### The distance to the site's neighbours, substitution energy and maximum gap near the Fermi level of indium-doped crystals

The table below lists the distance to the site's neighbours, substitution energy and maximum gap near the Fermi level of 10 indium-doped crystals, all calculated with PBE in Quantum ESPRESSO.

```
crystal    crystal structure                                                                defect  mean distance to neighbours (Å)  substitution energy (eV)  max. gap near the Fermi level (eV)
GeSnTeS                  R3m                                            In-doped, cell of 28 atoms                           2.8309                      0.26                                 0.3
Cd2SeS                  P3m1  In-doped, −2.4% biaxial strain in the (0001) plane, cell of 36 atoms                           2.6243                      0.67                                 0.5
ZnTe             zinc blende                                            In-doped, cell of 32 atoms                           2.9398                      1.18                                 0.9
ZnCd2S3                 P3m1                                            In-doped, cell of 24 atoms                           2.5636                      0.92                                 1.0
CdPtF6                   R-3                                            In-doped, cell of 32 atoms                           2.1327                     -0.37                                 1.0
Al4GaP5                  R3m                                            In-doped, cell of 30 atoms                           2.5360                      0.90                                 1.5
Si3GeO8                 Cmmm                                            In-doped, cell of 24 atoms                           2.0705                      6.16                                 2.9
AlN              zinc blende                                            In-doped, cell of 54 atoms                           2.1058                      3.53                                 3.2
ZrO2                P4_2/nmc                                            In-doped, cell of 24 atoms                           2.1280                      7.82                                 4.0
ZrHfSi2O8              I-4m2                                            In-doped, cell of 48 atoms                           1.9847                      7.88                                 4.4
```

There is a general tendency in the table for a higher substitution energy to go along with a larger maximum gap near the Fermi level. One exception is In-doped Cd2SeS. Its substitution energy of 0.67 eV is higher than the -0.37 eV of In-doped CdPtF6, but its maximum gap near the Fermi level, at 0.5 eV, is smaller than that of In-doped CdPtF6, at 1.0 eV.

The highest substitution energy belongs to In-doped ZrHfSi2O8 (7.88 eV), while In-doped CdPtF6 has the lowest (-0.37 eV). The 3 crystals that contain oxygen have a mean substitution energy of 7.29 eV, while the rest average 1.01 eV.